Calculated c-axis phonon-limited resistivity at 300 K and basal-plane Drude plasma energy for crystals that contain copper

With r2SCAN in the unnamed plane-wave code, we calculate the c-axis phonon-limited resistivity at 300 K and basal-plane Drude plasma energy of 12 crystals that contain copper and list them below. The formula fixes the mean atomic mass, so no calculation enters it.

```
crystal,c-axis phonon-limited resistivity at 300 K (μΩ cm),basal-plane Drude plasma energy (eV),mean atomic mass (u)
Cu3Si (I4/mmm),6.92,7.508,54.68
TiCu2 (P6/mmm),16.34,4.626,58.32
CuPt3 (I4/mmm),32.90,5.271,162.20
Cu2Pd (I4/mmm),1.85,6.427,77.84
SrCu2Ge2 (I4/mmm),8.00,5.343,71.99
TiTaCu (P4/nmm),63.00,5.934,97.45
Zr2CuSb3 (P-4m2),144.69,4.161,101.88
SrCuPdGe2 (I-4m2),17.42,5.152,80.57
Al2NiCu (P4/mmm),6.03,6.919,44.05
TiCuMo (P4/nmm),20.02,4.930,69.12
ZnCu (NiAs type),3.45,9.068,64.46
CuPd2 (I4/mmm),5.87,6.554,92.13
```

The basal-plane Drude plasma energy and the c-axis phonon-limited resistivity at 300 K mostly move in opposite directions in this table. TiTaCu and TiCu2 break the tendency. The basal-plane Drude plasma energy is higher for TiTaCu (5.934 eV, against 4.626 eV), while the c-axis phonon-limited resistivity at 300 K is higher for TiTaCu (63.00 μΩ cm, against 16.34 μΩ cm).

Compare also Cu3Si and Cu2Pd: the basal-plane Drude plasma energy is 7.508 eV for Cu3Si and 6.427 eV for Cu2Pd, so Cu3Si has the higher basal-plane Drude plasma energy. The c-axis phonon-limited resistivity at 300 K, however, is higher for Cu3Si (6.92 μΩ cm) than for Cu2Pd (1.85 μΩ cm). The basal-plane Drude plasma energy is highest for ZnCu and lowest for Zr2CuSb3: 9.068 eV against 4.161 eV.